For 18 crystals that contain silicon I ran r2SCAN calculations in the unnamed code. The table shows the resulting refractive index and maximum zone-centre phonon frequency without LO shift.

\begin{tabular}{lrrr}
\hline
crystal & structure & long-wavelength refractive index & max. phonon at Γ, no LO shift (cm⁻¹) \\
\hline
TiSiO4 & F-43m & 1.57 & 1094 \\
AlAgSiS4 & I-4 & 2.22 & 524 \\
LuNbSiGeO8 & I-4m2 & 2.09 & 1043 \\
Ca2SiGeN4 & I-4 & 2.22 & 855 \\
CaCdSi2O6 & C2/c & 1.74 & 1066 \\
ZnSiAsP & I2\_12\_12\_1 & 3.19 & 464 \\
ZnCu2SiSeS3 & Cm & 2.67 & 489 \\
SiGeO4 & P2\_1/c & 2.07 & 800 \\
La2CdSiO6 & R-3 & 2.12 & 733 \\
Lu2Si2O7 & P2\_1/m & 1.78 & 1059 \\
Sr2SiGeO6 & Fm-3m & 1.98 & 825 \\
SnSiO4 & I-4 & 1.57 & 970 \\
SiC & R3m & 2.57 & 945 \\
LiCdAgSiS4 & I-4 & 2.25 & 515 \\
CdSiP2 & I-42d & 3.10 & 477 \\
SiO2 & rutile & 1.80 & 957 \\
HfSi3O8 & C222 & 1.84 & 952 \\
Ga2SiGeO7 & Cm & 1.82 & 1062 \\
\hline
\end{tabular}

The maximum zone-centre phonon frequency without LO shift ranges from 464 cm⁻¹ for ZnSiAsP up to 1094 cm⁻¹ for TiSiO4. The maximum zone-centre phonon frequency without LO shift and the refractive index run against each other fairly well: a higher maximum zone-centre phonon frequency without LO shift mostly means a lower refractive index, with some exceptions. It doesn't hold for every pair. For SiC I get a maximum zone-centre phonon frequency without LO shift of 945 cm⁻¹ and a refractive index of 2.57, for La2CdSiO6 a maximum zone-centre phonon frequency without LO shift of 733 cm⁻¹ and a refractive index of 2.12, so SiC has the higher maximum zone-centre phonon frequency without LO shift but its refractive index is higher. LuNbSiGeO8 and HfSi3O8 break the trend as well. LuNbSiGeO8 has the higher maximum zone-centre phonon frequency without LO shift of the two (1043 cm⁻¹ vs. 952 cm⁻¹), but its refractive index of 2.09 is higher than the 1.84 I get for HfSi3O8. Averaged over the 3 crystals that contain sulfur, the maximum zone-centre phonon frequency without LO shift is 509 cm⁻¹. For the rest it is 887 cm⁻¹.